### Table of transverse speed of sound, refractive index and elastic constant C44 for crystals of space group Fm-3m

The transverse speed of sound, refractive index and elastic constant C44 given here for 11 crystals of space group Fm-3m are calculated values, obtained with PBEsol in VASP.

```
crystal,transverse speed of sound (km/s),long-wavelength refractive index,C44 (GPa)
In2SiF6,0.98,1.735,3.4
Cs2TeI6,1.11,2.438,7.6
Ba2CdWO6,2.73,2.203,51.6
Li3Sb,2.84,3.169,50.5
Sr6GeO8,3.45,1.936,52.7
BaTi2PbO6,3.86,2.779,114.8
Sr2ZrSnO6,3.98,2.076,77.6
BaSrZr2O6,4.08,2.188,80.2
Ba2TiSiO6,4.42,2.367,162.1
Ca6GeO8,4.53,1.911,69.8
Sr2VAlO6,4.72,2.512,138.4
```

Crystals with a higher elastic constant C44 tend to have a higher transverse speed of sound as well. An exception is formed by BaTi2PbO6 and Ca6GeO8: BaTi2PbO6 has the higher elastic constant C44 (114.8 GPa against 69.8 GPa), yet its transverse speed of sound is lower (3.86 km/s against 4.53 km/s). With 4.72 km/s, the transverse speed of sound of Sr2VAlO6 is the highest in the table. That of In2SiF6, 0.98 km/s, is the lowest.